Volume per atom, density and minimum direct gap of crystals that contain aluminium

For each of 10 crystals that contain aluminium, the volume per atom, density and minimum direct gap were calculated using PBEsol as implemented in Quantum ESPRESSO 7.5, and the results are collected in the following table.

```
crystal     structure  volume per atom (Å³)  density (g/cm³)  minimum direct gap (eV)
AlInAs2         I-42d                 25.32             4.78                     0.71
Al7AsP6            Cm                 20.76             2.57                     1.65
Sc2AlGa2N5       R-3m                  9.89             5.48                     1.80
Al2GaSb3         Imm2                 28.90             4.68                     0.92
Al3InN4            Pm                 11.60             4.50                     2.06
AlInCu2Se4        I-4                 22.61             5.37                     0.25
Al2CO           P-6m2                 10.51             3.24                     1.78
Zn2Al2O5     P6_3/mmc                 10.23             4.78                     2.07
GaAl3N4          R-3m                  8.58             5.00                     3.74
AlGaInAs3        Imm2                 24.49             4.93                     0.43
```

The values of minimum direct gap span the interval between 0.25 eV, for AlInCu2Se4, and 3.74 eV, for GaAl3N4. There is a general tendency for the volume per atom to decrease as the minimum direct gap increases. A comparison of Al2GaSb3 and AlInCu2Se4 runs against this tendency. Al2GaSb3 has the larger minimum direct gap of the two (0.92 eV against 0.25 eV), while its volume per atom (28.90 Å³) is larger than that of AlInCu2Se4 (22.61 Å³).